Calculated net spin moment per atom and density of states near the Fermi level of crystals of four elements

For 10 crystals of four elements, the table gives the net spin moment per atom and density of states near the Fermi level. These are calculated values, obtained with PW91 in GPAW 26.7.0. Before these calculations, all structures had been relaxed with PBEsol. The mean atomic mass is not a result of the calculations. It follows directly from the formula.

```json
[
  {"crystal": "CdCu2SnO4", "structure": "P-3m1", "net moment per atom (μB)": 0.000, "DOS within 0.2 eV of the Fermi level (states/eV per atom)": 0.569, "mean atomic mass (u)": 52.78},
  {"crystal": "ZnCd2CuO4", "structure": "P3m1", "net moment per atom (μB)": 0.065, "DOS within 0.2 eV of the Fermi level (states/eV per atom)": 0.426, "mean atomic mass (u)": 52.22},
  {"crystal": "CoCu5AgPt", "structure": "Pmm2", "net moment per atom (μB)": 0.177, "DOS within 0.2 eV of the Fermi level (states/eV per atom)": 0.746, "mean atomic mass (u)": 84.95},
  {"crystal": "Ba2CoWO6", "structure": "Fm-3m", "net moment per atom (μB)": 0.300, "DOS within 0.2 eV of the Fermi level (states/eV per atom)": 0.473, "mean atomic mass (u)": 61.34},
  {"crystal": "Pt2Re2SnSb", "structure": "R3m", "net moment per atom (μB)": 0.388, "DOS within 0.2 eV of the Fermi level (states/eV per atom)": 1.010, "mean atomic mass (u)": 167.18},
  {"crystal": "Mn6GeSnC2", "structure": "P4/mmm", "net moment per atom (μB)": 0.587, "DOS within 0.2 eV of the Fermi level (states/eV per atom)": 0.723, "mean atomic mass (u)": 54.50},
  {"crystal": "SrZrFe2O6", "structure": "R32", "net moment per atom (μB)": 0.589, "DOS within 0.2 eV of the Fermi level (states/eV per atom)": 0.433, "mean atomic mass (u)": 38.65},
  {"crystal": "VMnB2O6", "structure": "R-3", "net moment per atom (μB)": 0.600, "DOS within 0.2 eV of the Fermi level (states/eV per atom)": 0.417, "mean atomic mass (u)": 22.35},
  {"crystal": "MnZnCd2O4", "structure": "P3m1", "net moment per atom (μB)": 0.602, "DOS within 0.2 eV of the Fermi level (states/eV per atom)": 0.087, "mean atomic mass (u)": 51.14},
  {"crystal": "MnMoB2O6", "structure": "R-3", "net moment per atom (μB)": 0.700, "DOS within 0.2 eV of the Fermi level (states/eV per atom)": 0.441, "mean atomic mass (u)": 26.85}
]
```

There is a tendency for the mean atomic mass and the density of states near the Fermi level to rise together, so a higher mean atomic mass usually comes with a higher density of states near the Fermi level. The trend does not hold for ZnCd2CuO4 and MnMoB2O6. With 52.22 u against 26.85 u, ZnCd2CuO4 has the higher mean atomic mass, and still its density of states near the Fermi level, at 0.426 states/eV per atom, is lower than that of MnMoB2O6, at 0.441 states/eV per atom.